Calculated here with PET-OMat-S in UPET: bulk modulus, Poisson's ratio, longitudinal speed of sound and transverse speed of sound of 9 crystals of two elements, one row per crystal.

```
crystal    structure  bulk modulus (GPa)  Poisson's ratio  longitudinal speed of sound (km/s)  transverse speed of sound (km/s)
AlP      zinc blende                82.0           0.2571                               7.945                               4.5
W6C5            C2/m               348.5           0.2871                               6.036                               3.3
PdRu4          P-3m1               259.3           0.2877                               5.973                               3.3
VCo2            Immm               192.2           0.3417                               5.864                               2.9
SiGe3          P-4m2                63.9           0.1985                               5.358                               3.3
CoRh          P4/mmm                68.1          -0.0512                               4.556                               3.3
MnPd3     Cu3Au type               138.9           0.3431                               4.446                               2.2
SnSe       rock salt                46.4           0.2910                               3.595                               2.0
Th2Cu         I4/mcm                65.3           0.3760                               2.796                               1.2
```

Range of bulk modulus: from 46.4 GPa for SnSe up to 348.5 GPa for W6C5. As a rule, though with exceptions, the longitudinal speed of sound is higher in crystals whose bulk modulus is higher. An exception is PdRu4 against AlP. Its bulk modulus is higher (259.3 GPa against 82.0 GPa), yet its longitudinal speed of sound is lower (5.973 km/s against 7.945 km/s).